We calculated the Grüneisen parameter, lattice parameter a and heat capacity at 300 K for 7 crystals of space group P-3m1 that contain cadmium with PET-OMAD-S in UPET 0.3.1. The results are given in the table.

```
crystal    Grüneisen parameter at 300 K   a (Å)  isobaric heat capacity at 300 K (J/(K·mol of atoms))
SrCd2Sb2                           1.52  4.6998                                                    25
CdPb2Te3                           1.89  4.4353                                                    25
CdPb2SeS2                          2.51  4.0826                                                    26
Ca3TlCd2                           1.44  5.3528                                                    25
Cd3TeSe2                           2.37  4.0550                                                    26
CdPb2Se3                           2.14  4.1881                                                    26
CdPb2S3                            2.16  4.0438                                                    25
```

The largest lattice parameter a in the table belonged to Ca3TlCd2, at 5.3528 Å, while CdPb2S3 had the smallest lattice parameter a, at 4.0438 Å. The table showed a tendency for the Grüneisen parameter to be smaller in crystals whose lattice parameter a was larger. Comparing CdPb2SeS2 with CdPb2S3 gave a counterexample. The lattice parameter a of CdPb2SeS2, 4.0826 Å, was larger than that of CdPb2S3, 4.0438 Å, whereas its Grüneisen parameter, 2.51, was larger than the 2.16 found for CdPb2S3. The series CdPb2S3 4.0438 Å, CdPb2Se3 4.1881 Å, CdPb2Te3 4.4353 Å replaced a single element by the next one down its group, and each replacement raised the lattice parameter a.